The table gives calculated net spin moments per atom for 8 crystals that contain antimony. The calculations were done in FLEUR at the LDA (VWN) level. Before these calculations, the crystal structures had been relaxed with PBE. The mean atomic mass column is simply worked out from each formula.

```
crystal	structure	mean atomic mass (u)	net moment per atom (μB)
MnAuSb	I-4m2	124.56	0.0
MnCuSb	I-4m2	80.08	0.0
FeSb2	Fmmm	99.79	0.0
FeRuSb2O6	C2/m	49.64	0.4
FeSb	NiAs type	88.80	0.6
GdScSb4	Amm2	114.87	1.1
MnCo2Sb	Heusler	73.64	1.5
Gd3SbC	Pm-3m	121.10	4.2
```

Knowing the net spin moment per atom of a crystal in this table does not tell us much about its mean atomic mass.